Crystals that contain phosphorus: mean nearest-neighbour distance, maximum zone-centre phonon frequency without LO shift, formation energy and minimum optical phonon frequency

Below are mean nearest-neighbour distance, maximum zone-centre phonon frequency without LO shift, formation energy and minimum optical phonon frequency for 6 crystals that contain phosphorus. They come from calculations with SevenNet-l3i5, carried out in SevenNet.

\begin{tabular}{lrrrrr}
\hline
crystal & structure & mean nearest-neighbour distance (Å) & max. phonon at Γ, no LO shift (cm⁻¹) & formation energy (eV/atom) & min. optical phonon at Γ (cm⁻¹) \\
\hline
CuRhP & P-62m & 2.2948 & 361.90 & -0.288 & -109.82 \\
Ga2AsP & R3m & 2.4060 & 325.81 & -0.378 & 74.04 \\
Al5As3P2 & R3m & 2.4147 & 422.93 & -0.558 & 51.97 \\
In4AsP3 & P-4m2 & 2.5950 & 328.67 & -0.227 & 57.75 \\
Ba4Mg2P3Cl3 & C2/m & 2.7816 & 435.89 & -1.386 & -37.29 \\
Gd2PSe & R-3m & 2.8660 & 259.57 & -1.843 & 87.00 \\
\hline
\end{tabular}

There is a tendency for the formation energy to go down as the mean nearest-neighbour distance goes up, with some exceptions. For In4AsP3 and Ga2AsP the order is different: In4AsP3 has the larger mean nearest-neighbour distance (2.5950 Å versus 2.4060 Å), while its formation energy (-0.227 eV/atom) is higher than that of Ga2AsP (-0.378 eV/atom).

When the table shows a phonon frequency below zero, it should be read as imaginary. That points to a structure that is not stable as it stands in this form.